## Band gap and volume per atom across crystals that contain germanium

This table gives calculated band gap and volume per atom for 13 crystals that contain germanium. The calculations used r2SCAN+D3(BJ) and were run in VASP. No calculation was needed for the mean atomic mass. It is fixed by each formula.

| crystal | structure | band gap (eV) | mean atomic mass (u) | volume per atom (Å³) |
|---|---|---|---|---|
| GeBr4 | P2_1/c | 3.4 | 78.4 | 34.221 |
| Ca5Ge3H | I4/mcm | 0.0 | 46.6 | 23.519 |
| CaGe2 | CdI2 type | 0.0 | 61.8 | 22.651 |
| GeSn3S8 | P2/m | 1.4 | 57.1 | 22.166 |
| SiGe3 | P3m1 | 0.5 | 61.5 | 21.841 |
| GeP | R3m | 0.0 | 51.8 | 21.661 |
| GeSeS | C2/m | 0.2 | 61.2 | 21.361 |
| Si3GeO8 | P3 | 5.4 | 23.7 | 15.918 |
| Si4GeSnC2 | I-4 | 0.4 | 41.0 | 15.779 |
| Ge3Bi2O9 | P6_3/m | 3.6 | 55.7 | 14.748 |
| RbKGeF6 | P3m1 | 7.1 | 34.6 | 14.531 |
| In2Ge2O7 | C2/m | 2.7 | 44.3 | 13.050 |
| SiGe3C4 | P-43m | 2.0 | 36.8 | 11.402 |

The range of volume per atom runs from 11.402 Å³ for SiGe3C4 up to 34.221 Å³ for GeBr4. Ordering the crystals by rising volume per atom puts them roughly in order of rising mean atomic mass too. Ca5Ge3H and GeSeS are an exception. Ca5Ge3H has a larger volume per atom than GeSeS (23.519 Å³ and 21.361 Å³), but a lower mean atomic mass (46.6 u and 61.2 u).